For 17 crystals that contain hafnium, the volume per atom and density are given in the following table. The values were obtained from calculations with SevenNet-l3i5+D3(BJ) in SevenNet. The column of mean atomic mass was not produced by the calculations. It is simply worked out from the formula.

\begin{tabular}{lrrr}
\hline
crystal & mean atomic mass (u) & volume per atom (Å³) & density (g/cm³) \\
\hline
ZrHf2Si3O12 (P1) & 40.2 & 16.65 & 4.01 \\
Mg2ZrHfO6 (P4/mmm) & 41.4 & 13.61 & 5.05 \\
RbHf2AlS4O2 (Cmmm) & 63.0 & 20.42 & 5.12 \\
Zr2Hf3S10 (C2/m) & 69.2 & 21.81 & 5.27 \\
ZrHfTiSnO8 (C222) & 47.0 & 13.56 & 5.76 \\
SrHfSe3 (P4mm) & 100.6 & 27.89 & 5.99 \\
ZrHfSiGeO8 (I-4m2) & 41.5 & 11.42 & 6.04 \\
HfS2 (R-3m) & 80.9 & 22.07 & 6.09 \\
MgHfO3 (P4mm) & 50.2 & 13.64 & 6.10 \\
Ca4Hf3SnO12 (P-1) & 50.3 & 12.66 & 6.60 \\
Hf3Se2S4 (P-3m1) & 91.3 & 22.54 & 6.73 \\
HfSeS (R3m) & 96.5 & 22.80 & 7.03 \\
HfSiC2 (P6\_3mc) & 57.6 & 13.27 & 7.22 \\
Hf2Se3S (P-3m1) & 104.3 & 23.87 & 7.26 \\
Li2HfN2 (P-3m1) & 44.1 & 9.65 & 7.58 \\
ZrHfO4 (Pmmn) & 55.6 & 11.27 & 8.20 \\
LaHfNO2 (I2\_12\_12\_1) & 72.7 & 13.81 & 8.74 \\
\hline
\end{tabular}

For SrHfSe3, the volume per atom is largest in the table, at 27.89 Å³. For Li2HfN2, it is smallest, at 9.65 Å³. A larger volume per atom mostly goes with a higher mean atomic mass in this table, but not in every case.

An exception to this tendency is formed by ZrHf2Si3O12 and ZrHfO4. The volume per atom of ZrHf2Si3O12 is larger (16.65 Å³ against 11.27 Å³), yet its mean atomic mass (40.2 u) is lower than that of ZrHfO4 (55.6 u). Clearly different values of mean atomic mass are obtained for Mg2ZrHfO6 (41.4 u) and LaHfNO2 (72.7 u), even though their volume per atom is nearly the same (13.61 Å³ and 13.81 Å³). The table can be split into the 4 crystals that contain selenium and the rest. The mean volume per atom is 24.27 Å³ for the first group and 14.91 Å³ for the second.